Computed minimum direct gaps for crystals that contain thallium

The minimum direct gaps reported here for 9 crystals that contain thallium are calculated values. They were obtained with FLEUR MaX-R8.1, using LDA (VWN). All calculations were performed on structures previously relaxed with r2SCAN. Mean atomic masses were obtained from the chemical formulas rather than from the calculations.

```
crystal,structure,minimum direct gap (eV),mean atomic mass (u)
InTlTe2,I4/mcm,0.626,143.6
Tl3AsS3,R3m,1.032,112.0
Tl3SbBr6,Fm-3m,0.794,121.4
NaTl2RhF6,Fm-3m,1.570,64.9
InTlS2,P6_3/mmc,1.053,95.8
AlTlCdTe4,I-4,0.538,122.0
InTlS2,I4/mcm,0.730,95.8
InTlSe2,I4/mcm,0.531,119.3
YTlS2,P6_3/mmc,2.355,89.4
```

In general, a larger minimum direct gap is accompanied by a lower mean atomic mass. This trend is not followed by InTlTe2 and InTlSe2. For InTlTe2, the minimum direct gap is 0.626 eV and the mean atomic mass is 143.6 u, while for InTlSe2 they are 0.531 eV and 119.3 u. Thus the minimum direct gap of InTlTe2 is larger, but its mean atomic mass is higher. Along the series InTlS2 (I4/mcm) 0.730 eV, InTlSe2 0.531 eV, InTlTe2 0.626 eV, in which one element is replaced by the one below it in the same group, the minimum direct gap does not change monotonically. The 4 crystals that contain indium have a mean minimum direct gap of 0.735 eV, whereas the mean for the remaining crystals is 1.258 eV.